**Minimum direct gap and mean nearest-neighbour distance for a set of single layers that contain sulfur**

For 14 single layers that contain sulfur, the minimum direct gap and mean nearest-neighbour distance were calculated with PBE+D3(BJ), using the unnamed code, and are collected in the table that follows.

```
crystal       minimum direct gap (eV)  mean nearest-neighbour distance (Å)
In4TeSeS2                       1.374                                2.597
HfPt2S6                         1.403                                2.416
Sb4Te4SeS                       0.951                                2.831
Hf3SeS5                         1.119                                2.553
HfSn2SeS5                       1.018                                2.569
W2SeS3                          1.820                                2.429
InBi2SbTe4S2                    0.853                                2.874
W2MoSeS5                        1.794                                2.418
PtSeS                           1.653                                2.444
W4MoS10                         1.851                                2.408
HgSO4                           2.323                                1.601
PtS2                            1.919                                2.392
Bi4SeS5                         1.418                                2.785
HfS2                            2.054                                2.546
```

Of the crystals in the table, HgSO4 has the largest minimum direct gap, at 2.323 eV, and InBi2SbTe4S2 the smallest, at 0.853 eV. In most cases, the crystals whose minimum direct gap is larger are those whose mean nearest-neighbour distance is smaller. One exception is HfS2. Its minimum direct gap of 2.054 eV exceeds the 1.403 eV of HfPt2S6, while its mean nearest-neighbour distance, at 2.546 Å, is larger than that of HfPt2S6, at 2.416 Å. Consider, too, Bi4SeS5 and Hf3SeS5. Here Bi4SeS5 has the larger minimum direct gap, 1.418 eV against 1.119 eV, while its mean nearest-neighbour distance of 2.785 Å is larger than that of Hf3SeS5 (2.553 Å). Grouping the table, we obtain a mean minimum direct gap of 1.059 eV for the 3 crystals that contain tellurium and of 1.670 eV for all others.